The table covers 15 films with (100) faces. Their minimum direct gap and electron affinity were obtained from calculations with PW91 in SIESTA 5.4.2. All calculations start from structures previously relaxed with PBEsol.

\begin{tabular}{lrrrr}
\hline
crystal & crystal structure & film & minimum direct gap (eV) & electron affinity (eV) \\
\hline
Sr2ZrHfO6(100) & I4/m & 5.7 Å & 4.219 & 0.9 \\
HfO2(100) & – & 7 Å, O at the surface & 3.804 & 2.0 \\
YAlO3(100) & Pnma & 5.3 Å & 3.401 & 2.3 \\
ZrO2(100) & P4\_2/nmc & 7.2 Å & 3.467 & 2.4 \\
YSc2InN4(100) & I-4m2 & 9.3 Å & 1.016 & 2.5 \\
MgZnO2(100) & Pmn2\_1 & 4.9 Å & 2.458 & 3.2 \\
Mg4CdS5(100) & I-4m2 & 8.1 Å & 2.868 & 3.2 \\
MgGeN2(100) & Pna2\_1 & 8.3 Å & 1.436 & 3.3 \\
SiGe(100) & I-4m2 & 7.8 Å, H-capped & 1.190 & 3.4 \\
Si3GeSn2(100) & I-4m2 & 8.3 Å, H-capped & 0.952 & 3.5 \\
GaIn4Sb5(100) & Imm2 & 4.6 Å & 1.301 & 3.6 \\
Si3C(100) & Pmn2\_1 & 10.0 Å & 0.768 & 4.3 \\
In3SbAs2(100) & I-4m2 & 6.6 Å & 0.801 & 4.4 \\
Ga2O3(100) & C2/m & 6.0 Å & 2.228 & 4.9 \\
HfSnO4(100) & Cmmm & 6.8 Å & 1.771 & 5.9 \\
\hline
\end{tabular}

Sr2ZrHfO6(100) has the largest minimum direct gap in the table (4.219 eV), and Si3C(100) has the smallest minimum direct gap (0.768 eV). Electron affinity and minimum direct gap mostly move in opposite directions in this set. Compare Ga2O3(100) and YSc2InN4(100): electron affinity 4.9 eV and 2.5 eV, minimum direct gap 2.228 eV and 1.016 eV. Despite the larger electron affinity, Ga2O3(100) has the larger minimum direct gap. Averaged over the 7 crystals that contain oxygen, the minimum direct gap is 3.050 eV, against 1.291 eV for the rest.